Minimum direct gap and formation energy of crystals that contain lead

The following table contains calculated values of minimum direct gap and formation energy for 12 crystals that contain lead. The calculations were carried out in GPAW with PBE. No calculation is needed for the mean atomic mass, since it follows from the formula of each crystal.

```
crystal,structure,mean atomic mass (u),minimum direct gap (eV),formation energy (eV/atom)
Cd3Pb2TeSe4,Cm,119.51,1.1,-0.4744
GePb5Se2S4,C2/m,116.23,0.3,-0.4716
SnPb2SeS2,Cm,112.70,0.4,-0.5036
Zr2HfPb3O9,Cmmm,75.10,2.4,-2.4494
LaNbPb2O6,Amm2,74.22,2.9,-2.2199
HfTiPb2O6,R3m,73.68,2.8,-2.3788
K4PbTeC,R3m,71.89,1.2,0.0396
ZnPdPb2O6,R3,68.22,0.4,-0.8132
Zr2TiPb3O9,Amm2,66.39,2.9,-2.4056
SiGePbN4,Pm,51.99,0.5,0.1674
PbAs2O6,P-31m,50.34,2.5,-1.2178
CdSi2PbO7,C2,44.34,1.4,-1.8795
```

A mean minimum direct gap of 2.2 eV is found for the 7 crystals that contain oxygen, and one of 0.7 eV for all the others. It can be seen that formation energy and minimum direct gap mostly run in opposite directions: the crystals with a higher formation energy usually have a smaller minimum direct gap. The trend does not hold everywhere. Compared with ZnPdPb2O6, K4PbTeC has a higher formation energy (0.0396 eV/atom against -0.8132 eV/atom), but its minimum direct gap is larger (1.2 eV against 0.4 eV).